The table lists work function and mean nearest-neighbour distance for 8 films with (110) faces, all calculated with PBE in Quantum ESPRESSO 7.5.

\begin{tabular}{lrrrr}
\hline
crystal & crystal structure & film & work function (eV) & mean nearest-neighbour distance (Å) \\
\hline
Zr2HfN3(110) & I4/mmm & 6.9 Å & 2.24 & 2.213 \\
YVSi2(110) & Pmc2\_1 & 9.2 Å & 3.92 & 2.521 \\
Ir(110) & fcc & 5.5 Å & 5.02 & 2.573 \\
HfTaSi(110) & Fmmm & 4.5 Å & 3.96 & 2.660 \\
Mo(110) & bcc & 20.1 Å & 4.58 & 2.699 \\
ScRu(110) & CsCl type & 11.3 Å & 4.05 & 2.739 \\
AuPd(110) & CsCl type & 9.1 Å & 5.28 & 2.775 \\
Nb(110) & bcc & 7.0 Å & 4.60 & 2.813 \\
\hline
\end{tabular}

The largest work function in the table is that of AuPd(110) (5.28 eV), the smallest that of Zr2HfN3(110) (2.24 eV). The mean nearest-neighbour distance broadly follows the work function: a larger work function usually comes with a larger mean nearest-neighbour distance. Ir(110) goes against this: its work function is larger than that of ScRu(110) (5.02 eV against 4.05 eV), yet its mean nearest-neighbour distance of 2.573 Å is smaller than the 2.739 Å of ScRu(110).